This report covers 9 crystals that contain silicon. Their minimum direct gap, density and bulk modulus were obtained from rev-vdW-DF2 calculations carried out in CP2K 2026.2 and are given in the following table. It should be stated that the mean atomic mass follows from the formula alone and is not a calculated quantity.

```
crystal         minimum direct gap (eV)  density (g/cm³)  bulk modulus (GPa)  mean atomic mass (u)
SiPbC2 (P-6m2)                    0.458            5.739               61.87                  64.8
Si3N4 (I-43d)                     4.214            3.415              246.93                  20.0
SiSeS (P3m1)                      1.410            3.851               43.40                  46.4
SiSnC2 (P-6m2)                    0.626            4.019               69.83                  42.7
SnSiO4 (F-43m)                    2.721            2.571               98.39                  35.1
SiC3 (P-4m2)                      1.994            3.303              276.40                  16.0
SiO2 (P6_222)                     6.871            2.408              130.06                  20.0
SiGe (R-3m)                       0.359            3.796               73.22                  50.4
HfSiO4 (F-43m)                    4.400            3.251              107.82                  45.1
```

The values of bulk modulus are bounded by those of SiC3 and SiSeS, at 276.40 GPa and 43.40 GPa respectively. In general, the higher the bulk modulus, the lower the mean atomic mass, with some exceptions. SiPbC2 and SiSeS form an exception: the higher bulk modulus belongs to SiPbC2 (61.87 GPa, compared with 43.40 GPa), whereas its mean atomic mass (64.8 u) is higher than that of SiSeS (46.4 u).